Results for point defects in crystals that contain hafnium: gap between filled and empty levels and distance to the site's neighbours

We calculated gap between filled and empty levels and distance to the site's neighbours for 8 point defects in crystals that contain hafnium. The method was HSE06 and the program was the unnamed code. The results are collected in the table below.

| crystal | crystal structure | defect | gap between filled and empty levels (eV) | mean distance to neighbours (Å) |
|---|---|---|---|---|
| La2MgHfO6 | P2_1/c | S-doped, cell of 40 atoms | 5.4 | 2.36 |
| Sr2Hf3O8 | C2/m | S-doped, cell of 26 atoms | 5.1 | 2.52 |
| HfNb3O6 | R-3 | Se-doped, cell of 40 atoms | 1.9 | 2.54 |
| HfO2 | P4_2/nmc | 12.5% Fe | 1.4 | 1.85 |
| HfSiO4 | I4_1/amd | Ba-doped, cell of 48 atoms | 0.7 | 2.46 |
| CaHf2PbO6 | Imm2 | La-doped, cell of 40 atoms | 0.0 | 2.47 |
| Hf3N4 | I-43d | La-doped, cell of 28 atoms | 0.0 | 2.48 |
| SrHfO3 | I4/mcm | 12.5% Ta | 0.0 | 2.03 |

Se-doped HfNb3O6 has the largest distance to the site's neighbours in the table, 2.54 Å. At the other end, HfO2 with 12.5% Fe has the smallest distance to the site's neighbours, 1.85 Å. Knowing the gap between filled and empty levels of a crystal here tells us little about its distance to the site's neighbours. The two are not clearly related.